The table below lists the volume per atom and density of 15 crystals that contain germanium, as calculated with PET-MAD-S 1.6 in UPET. Mean atomic masses were derived from the formulas and are not outputs of the calculations.

| crystal | structure | volume per atom (Å³) | density (g/cm³) | mean atomic mass (u) |
|---|---|---|---|---|
| Rb2Zn3GeAs4 | C222 | 24.81 | 4.9 | 74 |
| Ba2ZnGe2O7 | P-42_1m | 16.22 | 5.1 | 50 |
| Au2GePbSe4 | I-4 | 28.11 | 7.3 | 124 |
| Si3Ge4Sn3 | Cm | 25.47 | 4.8 | 73 |
| BaZnGeSb2 | P-6m2 | 32.95 | 5.2 | 104 |
| Ge2C3 | R-3m | 10.81 | 5.6 | 36 |
| Si4GeSn3 | P3m1 | 25.85 | 4.3 | 68 |
| Hf3Ge2PbC2 | Cmm2 | 21.43 | 8.8 | 114 |
| ZrGeSn3C3 | R3m | 18.90 | 6.1 | 70 |
| Mg2SiGeO6 | Cm | 9.60 | 4.2 | 25 |
| Ge4SnPb3 | Amm2 | 31.44 | 6.8 | 129 |
| ZrAgGe | I4/mmm | 18.41 | 8.2 | 91 |
| Si3GeO8 | Immm | 8.17 | 4.8 | 24 |
| TaPdGe | P4/nmm | 16.70 | 11.9 | 120 |
| Ge2SeS | Pmm2 | 21.97 | 4.8 | 64 |

A broad positive relation between mean atomic mass and density is observed: a higher mean atomic mass mostly goes with a higher density. A counterexample is Si3Ge4Sn3, whose mean atomic mass (73 u) is higher than that of Ge2C3 (36 u) but whose density (4.8 g/cm³) is lower than the value for Ge2C3 (5.6 g/cm³).

Because the atoms of Si3Ge4Sn3 occupy more room (25.47 Å³ per atom against 10.81 Å³ for Ge2C3), Si3Ge4Sn3 is the less dense crystal, its heavier atoms notwithstanding. Separating the 4 crystals that contain silicon from the others gives mean densities of 4.5 g/cm³ and 6.8 g/cm³, respectively. The densities range from 4.2 g/cm³ for Mg2SiGeO6 to 11.9 g/cm³ for TaPdGe.